A table of minimum direct gaps for crystals that contain oxygen

Collected here are the minimum direct gaps of 14 crystals that contain oxygen, as obtained from WC calculations in GPAW. The crystal structures had been relaxed beforehand with r2SCAN. Derived from the formula alone, the mean atomic mass is not a calculated result.

```
crystal	mean atomic mass (u)	minimum direct gap (eV)
AlPO4 (I-4)	20	6.29
Ba3AsPO8 (R3m)	50	4.65
CsReO4 (I4_1/amd)	64	4.27
Ba3Zr2HfO9 (P4/mmm)	61	3.38
Cs3NbO8 (I-42m)	52	3.03
Sr2TiSnO6 (P4/mmm)	44	3.00
Y4Zr3HfO14 (R-3m)	47	2.88
Na3NbO8 (I-42m)	24	2.73
CuCNO (Cm)	26	2.63
TiO2 (I4_1/amd)	27	2.42
BaO (P6_3/mmc)	77	2.30
MgZnO2 (Pmc2_1)	30	2.04
ZnPb2O3 (C2/m)	88	1.94
Sr2NbAlO6 (P4/mmm)	39	1.06
```

With 6.29 eV, AlPO4 shows the largest minimum direct gap of the set, whereas Sr2NbAlO6, at 1.06 eV, shows the smallest minimum direct gap. Comparing mean atomic mass with minimum direct gap across the table reveals no clear pattern.